The table holds 11 crystals of three elements. It lists their degree of spin polarisation near the Fermi level, density of states near the Fermi level and net spin moment per atom. SIESTA was used to compute these with PBE. The crystal structures were relaxed beforehand with PBEsol. The mean atomic mass does not come from the calculations. The formula fixes it.

```
crystal    structure  mean atomic mass (u)  degree of spin polarisation (%)  DOS within 0.2 eV of the Fermi level (states/eV per atom)  net moment per atom (μB)
Al3Co2Ir      P4/mmm                  65.2                               27                                                        0.4                       0.0
LaCo2P2       I4/mmm                  63.7                               38                                                        0.7                       0.2
Fe2CS         Pmc2_1                  38.9                                9                                                        0.4                       0.2
Nb3CrN4         C2/m                  48.3                               21                                                        0.5                       0.3
Zr2FePt3        R-3m                 137.3                               37                                                        0.9                       0.3
CoCuPt      P6_3/mmc                 105.9                               74                                                        1.2                       0.7
Co3Ni3Ru2      P-4m2                  69.4                                8                                                        1.5                       0.8
Co3IrRu         I4mm                  94.0                               25                                                        1.2                       0.9
HfCr2N3       I4/mmm                  54.1                               27                                                        0.3                       0.9
LaMnAu2       P4/mmm                 146.9                               21                                                        0.6                       1.0
FeCoNi6        Fm-3m                  58.4                               76                                                        1.1                       1.1
```

The highest degree of spin polarisation near the Fermi level belongs to FeCoNi6, with 76 %. The lowest belongs to Co3Ni3Ru2, with 8 %. In this table, the mean atomic mass and the degree of spin polarisation near the Fermi level show no clear relation.